Formation energy and mean nearest-neighbour distance of crystals of space group C2/m

SevenNet calculations with SevenNet-0 provided the formation energy and mean nearest-neighbour distance of the 10 crystals of space group C2/m in the table. The column of mean atomic mass depends only on the formula of each crystal, not on the calculations.

| crystal | formation energy (eV/atom) | mean atomic mass (u) | mean nearest-neighbour distance (Å) |
|---|---|---|---|
| LiNbO3 | -2.4546 | 29.57 | 2.006 |
| Li2VCoS4 | -0.8918 | 31.50 | 2.393 |
| Sc5InN6 | -1.6046 | 35.30 | 2.246 |
| GeSnO4 | -1.4607 | 42.56 | 1.799 |
| ScInN2 | -0.8497 | 46.95 | 2.290 |
| NbP2 | -0.7041 | 51.62 | 2.480 |
| Al5GaAs6 | -0.1849 | 54.51 | 2.647 |
| Mg6Te5Se | -0.8804 | 71.90 | 2.886 |
| Ba3Cd2Sb4 | -0.8197 | 124.87 | 3.142 |
| TaSb2 | -0.1499 | 141.49 | 2.887 |

- Crystals with a higher mean atomic mass generally have a larger mean nearest-neighbour distance as well.
- Contrary to this tendency, the mean nearest-neighbour distance of GeSnO4 (1.799 Å) is smaller than that of Li2VCoS4 (2.393 Å), even though the mean atomic mass of GeSnO4 (42.56 u) is higher than that of Li2VCoS4 (31.50 u).
- The mean nearest-neighbour distance ranges from 1.799 Å for GeSnO4 to 3.142 Å for Ba3Cd2Sb4.